Maximum atomic spin moments of crystals that contain vanadium

For 8 crystals that contain vanadium, the maximum atomic spin moments were calculated with revPBE, using SIESTA. The results are given in the following table. Structural relaxation had been carried out separately, with PBE, prior to these calculations. Values of the mean atomic mass were taken from the chemical formula and did not come from the calculations.

| crystal | structure | max. spin moment of an atom (μB) | mean atomic mass (u) |
|---|---|---|---|
| TiVO4 | Pmn2_1 | 1.01 | 27.13 |
| TiVO3 | R3c | 1.69 | 29.36 |
| Ti2NbVO8 | Cmm2 | 1.52 | 30.63 |
| Ti2VMoO8 | Cmm2 | 1.39 | 30.88 |
| TiV2RuO6 | R3 | 1.73 | 34.68 |
| HfTi2VO8 | Cmm2 | 0.93 | 37.76 |
| TaNbV2O8 | Pm | 1.78 | 41.98 |
| VIr2RuO8 | Cmm2 | 0.78 | 55.37 |

Among these crystals, VIr2RuO8 had the smallest maximum atomic spin moment (0.78 μB) and TaNbV2O8 the largest (1.78 μB). No clear relation between the maximum atomic spin moment and the mean atomic mass was evident in this table.